Here are 6 crystals that contain germanium. We calculated their density of states near the Fermi level, volume per atom and band gap with PBEsol, using ABINIT 10.8.3.

```
crystal                DOS within 0.2 eV of the Fermi level (states/eV per atom)  volume per atom (Å³)  band gap (eV)
LiAlGe (half-Heusler)                                                      0.030                 17.64           0.00
CaAl2Ge2 (P-3m1)                                                           0.123                 21.13           0.00
Si3Ge2C (P3m1)                                                             0.138                 17.30           0.00
TaGe (P2_13)                                                               0.321                 16.44           0.00
NbGe (P2_13)                                                               0.482                 16.59           0.00
VGe (P2_13)                                                                0.530                 13.97           0.00
```

Which crystal has the largest volume per atom? That's CaAl2Ge2, at 21.13 Å³. The smallest belongs to VGe, at 13.97 Å³. Put the density of states near the Fermi level next to the volume per atom. Mostly, when one goes up, the other goes down.

Here's an exception. The density of states near the Fermi level of CaAl2Ge2, 0.123 states/eV per atom, is higher than the 0.030 states/eV per atom of LiAlGe. Even so, the volume per atom of CaAl2Ge2 is larger: 21.13 Å³, where LiAlGe has 17.64 Å³. Follow one element down its group: VGe 13.97 Å³, NbGe 16.59 Å³, TaGe 16.44 Å³. The volume per atom neither rises nor falls the whole way.